For 20 crystals that contain nickel, the maximum atomic spin moments were calculated with vdW-DF-cx, using SIESTA. The results are given in the following table. Structural relaxation had been carried out separately, with PBE, prior to these calculations. The column for the mean atomic mass was determined by the formula of each compound, not by the calculations.

```
crystal                   mean atomic mass (u)  max. spin moment of an atom (μB)
CrNiC2O6 (R-3)                            23.1                             3.266
KNiF3 (cubic perovskite)                  31.0                             1.543
Al5CoNi4 (P4/m)                           42.9                             0.000
MnFeNi (I4mm)                             56.5                             2.000
Mn3Co2Ni (P-3m1)                          56.9                             3.206
FeNi (P2/m)                               57.3                             2.662
Fe6Co5Ni (Pmmm)                           57.4                             2.802
Fe8Co7Ni (P4/mmm)                         57.4                             2.841
MnFe2Ni9 (Cmmm)                           57.9                             3.329
MnFe2CoNi8 (P4mm)                         57.9                             3.122
Ti3Co2NiGe3 (Amm2)                        59.8                             0.010
Mn3Ni3Ge2 (Amm2)                          60.8                             2.124
MnFe2Ni8Pd (P4mm)                         61.9                             3.178
MnFe2Ni8Pt (P4mm)                         69.3                             3.186
Ni2Pd (P-3m1)                             74.6                             0.729
CoNiCuSn (P2_1/m)                         75.0                             1.147
Fe3Ni4Hg (Pmmm)                           75.4                             2.830
MnNi5Pd6 (P4/mmm)                         82.2                             3.928
Mn2NiAuSb2 (R3m)                         101.5                             4.147
MnNi5Ir6 (P4/mmm)                        125.1                             0.833
```

Among these crystals, Al5CoNi4 had the smallest maximum atomic spin moment (0.000 μB) and Mn2NiAuSb2 the largest (4.147 μB). The values in the table gave no indication that the mean atomic mass depended on the maximum atomic spin moment in a systematic way. Separating the 10 crystals that contain manganese from the others gave a mean maximum atomic spin moment of 2.905 μB for the former and 1.783 μB for the latter.